## Summary of ionisation energy, electron affinity and minimum direct gap for films with (001) faces

The table below lists the ionisation energy, electron affinity and minimum direct gap of 14 films with (001) faces. All values were calculated with MS2 in VASP. The calculations were performed on crystal structures previously relaxed with PBEsol.

```
crystal        crystal structure                     film  ionisation energy (eV)  electron affinity (eV)  minimum direct gap (eV)
Mg2PbSe3(001)                  –   9 Å, Mg at the surface                   5.094                    4.50                    0.901
PbSe(001)                      –   9 Å, Pb at the surface                   4.580                    3.66                    0.915
Sr2PbSe3(001)                  –   9 Å, Sr at the surface                   4.066                    2.72                    1.349
Bi2Se3(001)                 Pnma                   11.4 Å                   5.546                    4.30                    1.355
Ba2PbSe3(001)                  –   9 Å, Ba at the surface                   3.677                    2.29                    1.383
MgTa2O6(001)            P4_2/mnm                   18.4 Å                   7.618                    4.75                    2.901
MgZnO2(001)                    –  11 Å, Zn at the surface                   4.466                    2.99                    3.036
WPbO4(001)                I4_1/a                    8.9 Å                   7.058                    4.03                    3.201
SiO2(001)               P4_32_12                    9.1 Å                   8.065                    4.49                    3.578
MgS(001)               rock salt                    7.8 Å                   5.749                    2.44                    3.876
SnF2(001)               P4_12_12                   12.4 Å                   5.842                    2.38                    4.130
RbCl(001)              rock salt                   16.4 Å                   6.238                    0.81                    5.429
Na2Li3F5(001)                  –  10 Å, Na at the surface                   6.516                    0.57                    5.942
LiF(001)                       –  10 Å, Li at the surface                   7.872                    0.62                    7.355
```

- The electron affinity and the minimum direct gap mostly move in opposite directions. A crystal with a larger electron affinity usually has a smaller minimum direct gap.
- Compare SiO2(001) and Sr2PbSe3(001): the electron affinity is larger for SiO2(001) (4.49 eV as opposed to 2.72 eV), yet the minimum direct gap of SiO2(001) is larger, at 3.578 eV against 1.349 eV.
- Two crystals with nearly equal electron affinity are Mg2PbSe3(001) (4.50 eV) and SiO2(001) (4.49 eV). Their minimum direct gap still differs clearly: 0.901 eV for Mg2PbSe3(001), 3.578 eV for SiO2(001).